Unnamed-code calculations at the PBEsol level were carried out for 12 crystals that contain gadolinium, and the resulting net spin moment per atom, Debye temperature and mean nearest-neighbour distance are tabulated below.

```
crystal             net moment per atom (μB)  elastic Debye temperature (K)  mean nearest-neighbour distance (Å)
Gd3YSc4O12 (Pm)                         1.05                          528.9                               2.1125
GdScO3 (Pnma)                           1.40                          510.2                               2.1150
GdGa3O6 (R3)                            0.70                          466.8                               1.9705
GdGaO3 (R3c)                            1.40                          441.2                               2.0119
Gd4BiSbO4 (P4/mmm)                      2.79                          252.2                               2.4901
GdBi (rock salt)                        3.49                          187.7                               3.1482
Gd3GaO6 (Cm)                            2.10                          258.5                               2.0671
Gd4BiSbN4 (P4/mmm)                      2.47                          182.3                               2.5000
Ce2GdO3 (P-3m1)                         1.11                          425.5                               2.4195
GdP (rock salt)                         3.49                          337.5                               2.8262
Gd2O3 (R-3c)                            2.80                          357.2                               2.2624
GdYSc2O6 (Pmn2_1)                       0.70                          550.0                               2.1101
```

The net spin moment per atom is mostly smaller where the Debye temperature is higher. This tendency is not followed by GdP and Gd4BiSbN4. Although GdP has the higher Debye temperature (337.5 K against 182.3 K), its net spin moment per atom is larger (3.49 μB against 2.47 μB).

Of all entries, the Debye temperature is highest for GdYSc2O6 (550.0 K) and lowest for Gd4BiSbN4 (182.3 K). The 3 crystals that contain bismuth have a mean Debye temperature of 207.4 K, the others one of 430.6 K.